The table below lists the distance to the site's neighbours and change in volume per atom of 14 point defects in crystals that contain oxygen, all calculated with rev-vdW-DF2 in CP2K 2026.2.

| crystal | crystal structure | defect | mean distance to neighbours (Å) | change in volume (%) |
|---|---|---|---|---|
| GeO2 | rutile | 25% Sb | 2.09 | 12.26 |
| RuO2 | rutile | 25% Bi | 2.24 | 11.88 |
| Bi2S2O | P4/nmm | 25% Te | 3.11 | 9.78 |
| Ti2O3 | R-3c | 16.7% F | 2.26 | 1.99 |
| CdO | Cmc2_1 | 25% In, +1% biaxial strain in the (11-20) plane | 2.18 | 0.72 |
| BaMoO3 | Cmmm | 16.7% Sc, +2% biaxial strain in the (110) plane | 2.11 | 0.54 |
| Ti2O | CdI2 type | 25% N | 2.09 | 0.33 |
| RbReO4 | I4_1/a | Tc-doped, cell of 24 atoms | 1.74 | 0.06 |
| LiSn2SbO6 | R3 | In-doped, cell of 30 atoms | 2.23 | -0.40 |
| SrSiO3 | cubic perovskite | Ag-doped, cell of 40 atoms | 2.62 | -0.54 |
| SiGe3O8 | P2/m | 16.7% Al | 1.89 | -0.72 |
| Ru2BiAsO6 | R3 | Mg-doped, cell of 40 atoms | 2.18 | -0.81 |
| La3NbO7 | Pnma | Y-doped, cell of 44 atoms | 2.33 | -0.83 |
| LaCuO2 | R-3m | Y-doped, cell of 32 atoms | 2.33 | -2.02 |

The change in volume per atom does not appear to follow the distance to the site's neighbours in any clear way for this set of crystals. No crystal here exceeds GeO2 with 25% Sb in change in volume per atom, which reaches 12.26 %, and none falls below Y-doped LaCuO2, at -2.02 %. Although RuO2 with 25% Bi and Ti2O3 with 16.7% F share almost the same distance to the site's neighbours, 2.24 Å and 2.26 Å, the change in volume per atom of RuO2 with 25% Bi is 11.88 % and that of Ti2O3 with 16.7% F is 1.99 %.